Films with (111) faces: minimum direct gap, ionisation energy and electron affinity

Below are 10 films with (111) faces. For each one, the table shows the minimum direct gap, ionisation energy and electron affinity that come out of our PBEsol calculations in GPAW. The geometry comes from another method: we relax each crystal structure with PBE before computing anything else.

```
crystal        crystal structure                     film  minimum direct gap (eV)  ionisation energy (eV)  electron affinity (eV)
Cu2O(111)                  Pn-3m                    5.0 Å                    0.725                     4.8                    4.08
Si(111)                  diamond          6.3 Å, H-capped                    1.961                     4.8                    3.37
CaF2(111)                      –   13 Å, F at the surface                    6.864                     8.1                    1.43
Ca2BrF3(111)                   –  13 Å, Br at the surface                    4.161                     7.5                    3.37
CdF2(111)               fluorite                    9.5 Å                    3.252                     8.3                    5.33
Rb2SnBr6(111)              Fm-3m                   12.7 Å                    1.437                     6.3                    4.87
BaF2(111)               fluorite                   14.4 Å                    6.170                     7.3                    1.13
Rb2TiCl6(111)              Fm-3m                   17.7 Å                    2.203                     6.7                    4.52
TeS3(111)                  Im-3m                    9.6 Å                    0.351                     5.4                    5.24
Cs2PbCl6(111)              Fm-3m                   18.8 Å                    1.469                     6.9                    5.48
```

Ionisation energy and minimum direct gap tend to move together here: a higher ionisation energy usually comes with a larger minimum direct gap. Take CdF2(111) and BaF2(111). The ionisation energy of CdF2(111) is higher, 8.3 eV against 7.3 eV, but its minimum direct gap, 3.252 eV, is smaller than that of BaF2(111), 6.170 eV. Averaging the minimum direct gap over the 4 crystals that contain fluorine gives 5.112 eV. Over the remaining crystals it gives 1.358 eV.